Crystals of space group P4/mmm that contain carbon: density of states near the Fermi level and Fermi velocity

The table below lists the density of states near the Fermi level and Fermi velocity of 7 crystals of space group P4/mmm that contain carbon, calculated with PBEsol in VASP. The structures used here had been relaxed beforehand with PBE.

```
crystal  DOS within 0.2 eV of the Fermi level (states/eV per atom)  mean Fermi velocity (×10⁵ m/s)
TaVC2                                                         0.51                           5.127
TiNbSiC                                                       0.45                           4.822
Sc2CN                                                         0.44                           5.276
TiNbCN                                                        0.39                           7.088
GeSiC2                                                        0.35                           5.405
Ti2CN                                                         0.32                           5.920
ZrTaC2                                                        0.29                           7.349
```

- The density of states near the Fermi level was highest for TaVC2 (0.51 states/eV per atom) and lowest for ZrTaC2 (0.29 states/eV per atom).
- As a tendency, a higher Fermi velocity went with a lower density of states near the Fermi level in this table.
- The trend did not hold for TaVC2 and TiNbSiC: TaVC2 had the higher Fermi velocity (5.127 ×10⁵ m/s, against 4.822 ×10⁵ m/s for TiNbSiC), but its density of states near the Fermi level, 0.51 states/eV per atom, was higher than that of TiNbSiC, 0.45 states/eV per atom.